For 10 crystals of three elements, the band gaps were calculated with HSE06@PBE using GPAW 26.7.0, and the results are given below. All structures used here had been relaxed beforehand with PBE+D3(BJ). The mean atomic mass was not a result of the calculations. It followed directly from the formula.

| crystal | structure | band gap (eV) | mean atomic mass (u) |
|---|---|---|---|
| In2SeS | P-1 | 1.28 | 85.17 |
| Mo4Se3S5 | Cm | 1.15 | 65.08 |
| GaTlS2 | P-6m2 | 0.90 | 84.56 |
| MoTeSe | Cm | 0.95 | 100.84 |
| Ga2SeS | P-3m1 | 1.99 | 62.62 |
| SnPbO2 | P4mm | 1.12 | 89.48 |
| ZrHf2S6 | P-3m1 | 1.69 | 71.17 |
| WTeSe | C2/m | 1.15 | 130.14 |
| ZrBrN | Pmmn | 3.11 | 61.71 |
| LiBiO2 | P-6m2 | 1.78 | 61.98 |

Crystals with a higher mean atomic mass mostly had a smaller band gap. One exception was WTeSe: its mean atomic mass was higher than that of GaTlS2 (130.14 u against 84.56 u), yet its band gap was larger (1.15 eV against 0.90 eV). ZrBrN and LiBiO2 had nearly the same mean atomic mass (61.71 u and 61.98 u), but their band gap differed clearly (3.11 eV against 1.78 eV).